Electron affinity, ionisation energy and minimum direct gap in films with (100) faces, computed values

The table lists 7 films with (100) faces. For each one it gives the electron affinity, ionisation energy and minimum direct gap. All values were calculated with PBE in CP2K. The structures used here come from an earlier relaxation with PBEsol, which is another method.

```
crystal         crystal structure    film  electron affinity (eV)  ionisation energy (eV)  minimum direct gap (eV)
PbS2(100)                  I4/mcm  12.1 Å                     4.4                   4.687                    0.744
Ga3As2P(100)                 Imm2   5.9 Å                     4.9                   5.134                    0.796
Zn5Te4Se(100)                 I-4   4.7 Å                     3.5                   5.459                    2.048
Cd2PbS3(100)                 Imm2   4.2 Å                     3.0                   5.539                    2.558
Al2In2S5O(100)                 C2  13.6 Å                     4.8                   5.764                    0.969
SnSiO4(100)                Pmn2_1   5.9 Å                     6.2                   7.590                    1.376
TiO2(100)                    Pbcn   4.5 Å                     4.8                   7.890                    3.130
```

PbS2(100) has the smallest minimum direct gap of all entries. TiO2(100) has the largest minimum direct gap. As a rule, a larger minimum direct gap comes with a higher ionisation energy. There may be exceptions. The trend is not strict. For Zn5Te4Se(100) the minimum direct gap is 2.048 eV, for Al2In2S5O(100) it is 0.969 eV. So Zn5Te4Se(100) has the larger minimum direct gap. But the ionisation energy of Zn5Te4Se(100) (5.459 eV) is lower than that of Al2In2S5O(100) (5.764 eV). Compare Cd2PbS3(100) with SnSiO4(100) as well. The minimum direct gap is 2.558 eV for Cd2PbS3(100) and 1.376 eV for SnSiO4(100). So Cd2PbS3(100) has the larger minimum direct gap. But the ionisation energy of Cd2PbS3(100) (5.539 eV) is lower than that of SnSiO4(100) (7.590 eV). This is a further exception.